In the table, 12 crystals that contain aluminium are given with their density of states near the Fermi level and formation energy, which were obtained from r2SCAN calculations in VASP.

| crystal | structure | DOS within 0.2 eV of the Fermi level (states/eV per atom) | formation energy (eV/atom) |
|---|---|---|---|
| BaNbAl2O6 | I-42m | 0.455 | −2.83 |
| Ti4AlInN2 | P-6m2 | 0.471 | −1.26 |
| Al5Co2NiIr2 | P2/m | 0.394 | −0.78 |
| Al4CoNi3 | P4/mmm | 0.354 | −0.67 |
| Al6Cu3Ir | P3m1 | 0.163 | −0.45 |
| AlPd8 | I4/mmm | 1.032 | −0.31 |
| Al3Cu2Ir | Fmm2 | 0.305 | −0.30 |
| Al2Cu | I4_1/amd | 0.311 | −0.09 |
| Al4Ni2Ru2Mo | P3m1 | 0.701 | −0.07 |
| AlCoCuIr | P3m1 | 0.741 | −0.07 |
| Al3Ag | P-6m2 | 0.312 | 0.00 |
| Al3Cu3Ag | R3m | 0.284 | 0.03 |

In this table, formation energy and density of states near the Fermi level do not appear to be related in any clear way.